Calculated maximum atomic spin moment and maximum gap near the Fermi level for point defects in crystals that contain fluorine

This brief collects calculated values of maximum atomic spin moment and maximum gap near the Fermi level for 14 point defects in crystals that contain fluorine. All calculations were done with HSE06 in VASP. The crystal structures had been relaxed with PBEsol before these calculations.

| crystal | crystal structure | defect | max. spin moment of an atom (μB) | max. gap near the Fermi level (eV) |
|---|---|---|---|---|
| ZnF2 | P4_2/mnm | F interstitial, cell of 25 atoms | 0.46 | 3.15 |
| CsAs4F13 | I-4 | S-doped, cell of 36 atoms | 0.34 | 3.02 |
| LuSc2F9 | Cmmm | F vacancy (site 3 of 4), cell of 23 atoms | 0.20 | 6.73 |
| LiNbF6 | R-3 | Li vacancy, cell of 31 atoms | 0.10 | 6.73 |
| MnNi3F8 | P2/m | Mn-on-Ni antisite (site 1 of 2), cell of 24 atoms | 4.61 | 4.24 |
| NaHF2 | R-3m | Pt-doped, cell of 32 atoms | 0.87 | 3.44 |
| SnPbF4 | C222_1 | Al-doped, cell of 24 atoms | 0.16 | 2.90 |
| PbF2 | R-3m | 25% Bi, −3% biaxial strain in the (111) plane | 0.58 | 3.91 |
| Cs2LiGaH4F2 | C2/m | Ti-doped, cell of 40 atoms | 0.83 | 3.63 |
| SrF2 | I4/mmm | Sr vacancy, −2.25% biaxial strain in the (001) plane, cell of 23 atoms | 0.22 | 8.31 |
| AlTlF4 | P4/mmm | 12.5% O | 0.66 | 3.04 |
| BaAlBO3F2 | P-62c | La-doped, cell of 48 atoms | 0.63 | 7.79 |
| CaF2 | I4/mmm | 25% O, −2% biaxial strain in the (001) plane | 0.76 | 5.99 |
| Mg3CdF8 | Cmcm | Na-doped, cell of 24 atoms | 0.18 | 6.80 |

The maximum gap near the Fermi level is largest for the Sr vacancy in SrF2 and smallest for Al-doped SnPbF4, with values of 8.31 eV and 2.90 eV. There is no clear connection between the maximum atomic spin moment and the maximum gap near the Fermi level of these crystals.